## Calculated band gaps of crystals of three elements

The table below lists the band gaps of 15 crystals of three elements, calculated with r2SCAN in the unnamed code. Unlike the other columns, the mean atomic mass is taken from the formula rather than calculated.

```
crystal          structure  band gap (eV)  mean atomic mass (u)
MgAl2C2              P-3m1           2.13                  20.5
Al2NiO4               Imma           2.60                  25.2
HfSi7O16                P1           6.33                  26.3
RbMnF3    cubic perovskite           2.39                  39.5
GaB3As4              P-43m           0.72                  50.2
CdSiP2        chalcopyrite           1.60                  50.6
CuWO4                  P-1           0.00                  51.9
Zr2CN                 R-3m           0.00                  52.1
SrCuS2              P4/nmm           0.00                  53.8
CdIn2O4              Fd-3m           1.57                  58.0
LaRh3B2             P6/mmm           0.00                  78.2
EuCd2P2              P-3m1           0.05                  87.7
LaRhGe3               I4mm           0.00                  91.9
SrBeTe5             P4/mmm           0.00                 104.9
SrPtAs            P6_3/mmc           0.00                 119.2
```

Splitting the table, the 4 crystals that contain oxygen average 2.62 eV in band gap, while the remaining ones average 0.63 eV. Where mean atomic mass is higher, band gap is usually smaller.

Compare EuCd2P2 with CuWO4. The mean atomic mass of EuCd2P2 is higher (87.7 u against 51.9 u), yet its band gap (0.05 eV) is larger than that of CuWO4 (0.00 eV). Another departure from the trend involves HfSi7O16 and MgAl2C2. Although the mean atomic mass of HfSi7O16 is higher (26.3 u versus 20.5 u), its band gap of 6.33 eV is larger than the value of 2.13 eV for MgAl2C2.